### Density of states near the Fermi level and outward shift of the neighbours for a set of sulfur vacancies

This table gives the density of states near the Fermi level and outward shift of the neighbours of 13 sulfur vacancies, as obtained from PBE calculations carried out in VASP 6.6.1.

```
crystal   crystal structure                                                                defect  DOS within 0.4 eV of the Fermi level (states/eV per atom)  mean outward shift of neighbours (Å)
LiNbSO                 Pmm2                                           S vacancy, cell of 31 atoms                                                      0.208                                -0.353
Ga3SbS4              I4/mmm                   S vacancy (next to 5 Ga and 1 Sb), cell of 31 atoms                                                      0.253                                -0.595
TaNbPdS6                  –                      S vacancy (site 5 of 6), sheet, cell of 26 atoms                                                      0.264                                 0.147
Zr2CS              P6_3/mmc                                           S vacancy, cell of 31 atoms                                                      0.267                                 0.007
CuS                P6_3/mmc                             S vacancy (5-fold site), cell of 35 atoms                                                      0.377                                -0.454
Cu2SeS                 P3m1                             S vacancy (site 1 of 3), cell of 35 atoms                                                      0.414                                 0.465
Li2CuS2               P-4m2  S vacancy, −1.5% biaxial strain in the (001) plane, cell of 29 atoms                                                      0.431                                 0.363
Hf2S               P6_3/mmc                                           S vacancy, cell of 23 atoms                                                      0.482                                -0.081
Cr2FeS4              spinel                                           S vacancy, cell of 27 atoms                                                      0.501                                 0.204
ScS               rock salt                                           S vacancy, cell of 31 atoms                                                      0.561                                 0.058
Ta5AuS                F-43m                                           S vacancy, cell of 27 atoms                                                      0.614                                -0.094
Co9S8                 Fm-3m                             S vacancy (4-fold site), cell of 33 atoms                                                      0.693                                -0.390
Co3S4                 Fd-3m                                           S vacancy, cell of 27 atoms                                                      0.709                                 0.154
```

Knowing the density of states near the Fermi level of a crystal in this set tells one little about its outward shift of the neighbours. Among the crystals in the table, the S vacancy in Co3S4 has the highest density of states near the Fermi level (0.709 states/eV per atom) and the S vacancy in LiNbSO has the lowest density of states near the Fermi level (0.208 states/eV per atom).